# The effective electron mass and band gap of crystals of space group Fm-3m

For 7 crystals of space group Fm-3m, the effective electron mass and band gap were calculated with PBE, using Elk. The table collects the results. The crystal structures had been relaxed with PBEsol before these calculations.

```
crystal    electron mass (mₑ)  band gap (eV)
K3Bi                     0.05            0.3
Cs3Bi                    0.13            0.5
Ca6Sb2AsN                0.23            0.6
Li3Bi                    0.34            0.4
Li3Sb                    0.36            0.7
Li3As                    0.41            1.2
Li3P                     0.45            1.5
```

In general, the band gap is larger where the effective electron mass is larger, though not in every case. Li3Bi and Cs3Bi go against the tendency. With 0.34 mₑ against 0.13 mₑ, the effective electron mass of Li3Bi is larger, while its band gap, 0.4 eV, is smaller than that of Cs3Bi, 0.5 eV.